LAMMPS 22 Jul 2025 calculations with rigid-ion Morse gave the Young's modulus and transverse speed of sound of the 12 crystals of space group R-3m in the table.

\begin{tabular}{lrr}
\hline
crystal & Young's modulus (GPa) & transverse speed of sound (km/s) \\
\hline
MgZn3Sn2O8 & 135.15 & 2.851 \\
Mg3ZnSn2O8 & 133.14 & 3.079 \\
Mn3Co2O5 & 204.33 & 3.743 \\
Cr3FeCo2O8 & 194.63 & 3.772 \\
LiScO2 & 136.26 & 3.892 \\
ZnNi3O4 & 288.61 & 4.083 \\
MgZn4O5 & 277.57 & 4.087 \\
Mg3ZnGe2O8 & 222.28 & 4.267 \\
MgZnO2 & 267.07 & 4.429 \\
Mg2ScAl3O8 & 208.28 & 4.708 \\
Mg3ZnO4 & 259.23 & 4.818 \\
Mg3ZnSi2O8 & 255.46 & 5.024 \\
\hline
\end{tabular}

In this table, a higher transverse speed of sound usually comes with a higher Young's modulus. The tendency fails for Mg2ScAl3O8 compared with ZnNi3O4. Its transverse speed of sound is higher (4.708 km/s against 4.083 km/s), but its Young's modulus is lower (208.28 GPa against 288.61 GPa). The Young's modulus is highest for ZnNi3O4 (288.61 GPa) and lowest for Mg3ZnSn2O8 (133.14 GPa). In the series Mg3ZnSi2O8 255.46 GPa, Mg3ZnGe2O8 222.28 GPa, Mg3ZnSn2O8 133.14 GPa, where one element moves down its group, the Young's modulus falls at each step.